Band gap and effective electron mass for a set of crystals that contain nitrogen

The following table presents calculated values of the band gap and effective electron mass for 12 crystals that contain nitrogen. The calculations were performed in SIESTA 5.4.2 with vdW-DF-cx. The calculations were performed on crystal structures that had first been relaxed with PBE. Unlike the other columns, the mean atomic mass is not calculated but is determined by the formula alone.

```json
[
  {"crystal": "ScAlInN3 (Cc)", "band gap (eV)": 2.14, "electron mass (mₑ)": 0.3, "mean atomic mass (u)": 38.1},
  {"crystal": "ScAl2N3 (Cc)", "band gap (eV)": 2.91, "electron mass (mₑ)": 0.9, "mean atomic mass (u)": 23.5},
  {"crystal": "Sc2AlGaInN5 (Cm)", "band gap (eV)": 1.70, "electron mass (mₑ)": 0.5, "mean atomic mass (u)": 37.1},
  {"crystal": "Al3GaB2N6 (Cm)", "band gap (eV)": 3.11, "electron mass (mₑ)": 0.4, "mean atomic mass (u)": 21.4},
  {"crystal": "Sc2Ga2InN5 (Cm)", "band gap (eV)": 1.66, "electron mass (mₑ)": 0.2, "mean atomic mass (u)": 41.4},
  {"crystal": "Sc2Al2InN5 (Cm)", "band gap (eV)": 1.61, "electron mass (mₑ)": 0.5, "mean atomic mass (u)": 32.9},
  {"crystal": "Ga3AlN4 (Pc)", "band gap (eV)": 2.28, "electron mass (mₑ)": 0.2, "mean atomic mass (u)": 36.5},
  {"crystal": "ScIn2N3 (Cc)", "band gap (eV)": 1.29, "electron mass (mₑ)": 0.3, "mean atomic mass (u)": 52.8},
  {"crystal": "SiGe5N8 (I-4)", "band gap (eV)": 2.00, "electron mass (mₑ)": 0.2, "mean atomic mass (u)": 35.9},
  {"crystal": "Si2GeN4 (Pm)", "band gap (eV)": 3.39, "electron mass (mₑ)": 0.5, "mean atomic mass (u)": 26.4},
  {"crystal": "ZrSi4GeN8 (P1)", "band gap (eV)": 2.25, "electron mass (mₑ)": 0.6, "mean atomic mass (u)": 27.7},
  {"crystal": "Ga3InN4 (Pc)", "band gap (eV)": 0.97, "electron mass (mₑ)": 0.1, "mean atomic mass (u)": 47.5}
]
```

A tendency can be observed for the mean atomic mass to be lower in crystals whose band gap is larger, though not without exceptions. The tendency does not hold for ScAlInN3 and Sc2Al2InN5. The band gap is 2.14 eV for ScAlInN3 and 1.61 eV for Sc2Al2InN5, but the mean atomic mass of ScAlInN3, 38.1 u, is higher than the 32.9 u of Sc2Al2InN5.